Crystals of space group I-4m2 compared by effective hole mass and band gap

We report here the effective hole mass and band gap of 15 crystals of space group I-4m2. Each value comes from an LDA calculation run in GPAW.

| crystal | hole mass (mₑ) | band gap (eV) |
|---|---|---|
| LuNbSi2O8 | 3.350 | 2.946 |
| Al2GaP3 | 0.296 | 1.438 |
| ZrSiO4 | 6.915 | 3.484 |
| Al3As2P | 0.271 | 1.313 |
| YTaSiGeO8 | 2.440 | 3.557 |
| Al2BP3 | 0.333 | 0.679 |
| Al2InSbP2 | 0.212 | 0.922 |
| AlGa2AsP2 | 0.216 | 1.342 |
| Al3AsP2 | 0.307 | 1.337 |
| Lu2VAsO8 | 6.377 | 3.560 |
| Al2InAsP2 | 0.246 | 1.382 |
| Ga2BP3 | 0.232 | 0.455 |
| GaTlF4 | 1.033 | 3.277 |
| YTaSi2O8 | 2.377 | 3.535 |
| HfTiO4 | 2.362 | 2.268 |

When the crystals are compared pairwise, the one with the larger effective hole mass mostly has the larger band gap too. An exception is found in Al2BP3 and AlGa2AsP2. The effective hole mass is 0.333 mₑ for Al2BP3 and 0.216 mₑ for AlGa2AsP2, so Al2BP3 has the larger effective hole mass, while its band gap, 0.679 eV, is smaller than that of AlGa2AsP2, 1.342 eV. A similar effective hole mass does not imply a similar band gap here. For YTaSi2O8 the effective hole mass is 2.377 mₑ and the band gap 3.535 eV, for HfTiO4 the effective hole mass is 2.362 mₑ and the band gap 2.268 eV.